The table below lists the band gap and surface energy of 10 films that contain tellurium, all calculated with PBEsol in GPAW.

```
crystal           crystal structure    film  band gap (eV)  surface energy (J/m²)
KNaTe(001)                     Pnma   4.6 Å            1.9                   0.25
AgInTe2(11-20)                 R-3m   4.2 Å            1.7                   0.26
ZnTe(10-10)                wurtzite   3.7 Å            2.2                   0.27
Bi2Sb2Te3S3(010)                 Cm   8.3 Å            1.0                   0.30
Ge3TeSeS(010)                    Cm   7.9 Å            0.7                   0.30
GaCuTe2(110)                  I-42d   8.5 Å            0.8                   0.40
NiCuTeSe(11-20)                 R3m   3.7 Å            0.0                   0.41
Zn5Te4Se(100)                   I-4  18.9 Å            1.2                   0.64
V2Te2S(11-20)                 P-6m2   3.8 Å            0.0                   0.77
IrSbTe(100)                  Pca2_1   6.4 Å            0.4                   1.08
```

Of the crystals in the table, IrSbTe(100) has the highest surface energy, 1.08 J/m², and KNaTe(001) the lowest, 0.25 J/m². Here the surface energy and the band gap tend to move in opposite directions. A case that runs against it is Zn5Te4Se(100), whose surface energy of 0.64 J/m² exceeds the 0.30 J/m² of Ge3TeSeS(010), while its band gap of 1.2 eV is larger than the value for Ge3TeSeS(010), 0.7 eV.